### Overview of the calculated elastic constant C44, bulk modulus, mean nearest-neighbour distance and maximum zone-centre phonon frequency without LO shift of crystals that contain antimony

For 18 crystals that contain antimony, the elastic constant C44, bulk modulus, mean nearest-neighbour distance and maximum zone-centre phonon frequency without LO shift were calculated with MACE-MPA-0 using MACE 0.3.16, and the results are given in the table.

\begin{tabular}{lrrrrr}
\hline
crystal & structure & C44 (GPa) & bulk modulus (GPa) & mean nearest-neighbour distance (Å) & max. phonon at Γ, no LO shift (cm⁻¹) \\
\hline
YScSb & P4/nmm & 41.45 & 71 & 3.0921 & 218.0 \\
GaIn2Sb3 & P-3m1 & 32.63 & 47 & 2.9661 & 102.3 \\
GaIn6Sb7 & R3 & 16.12 & 42 & 2.7982 & 192.7 \\
MgZnSn2Sb4 & I-4 & 16.97 & 43 & 2.7369 & 256.9 \\
In4SbAs3 & P-43m & 27.43 & 47 & 2.7172 & 198.0 \\
Y3ScNi4Sb4 & P-43m & 52.88 & 99 & 2.7094 & 208.9 \\
Ni3Pd3Sb2 & I-4m2 & 60.16 & 141 & 2.6832 & 198.7 \\
Mn2Cu2SbAs & P4mm & 3.13 & 55 & 2.6248 & 185.5 \\
Co6PbSb & P4/mmm & 79.46 & 162 & 2.6137 & 199.6 \\
Ca4SbPO & I4mm & 32.47 & 47 & 2.5906 & 375.1 \\
CoNiSi2Sb2 & R3m & 40.70 & 118 & 2.5226 & 271.8 \\
Al8Sb3As3P2 & P3m1 & 28.84 & 71 & 2.4902 & 419.1 \\
CuGeSbSe & R3m & 15.71 & 49 & 2.4743 & 240.8 \\
In4SbP2N & R3m & 17.08 & 61 & 2.4567 & 516.4 \\
Ga5SbP4 & I-4 & 51.58 & 74 & 2.4141 & 350.5 \\
LiSbO2 & R-3m & 30.74 & 80 & 2.3499 & 378.4 \\
Sr2SbPO6 & Fm-3m & 27.19 & 131 & 2.0226 & 745.7 \\
GaBSbN & P3m1 & 20.78 & 60 & 1.8525 & 595.6 \\
\hline
\end{tabular}

The highest maximum zone-centre phonon frequency without LO shift in the table is found for Sr2SbPO6 (745.7 cm⁻¹), and the lowest maximum zone-centre phonon frequency without LO shift for GaIn2Sb3 (102.3 cm⁻¹). Crystals with a larger mean nearest-neighbour distance tend to have a lower maximum zone-centre phonon frequency without LO shift. Counter to the trend, YScSb shows a maximum zone-centre phonon frequency without LO shift of 218.0 cm⁻¹, which is higher than the 185.5 cm⁻¹ found for Mn2Cu2SbAs, even though YScSb has the larger mean nearest-neighbour distance (3.0921 Å against 2.6248 Å).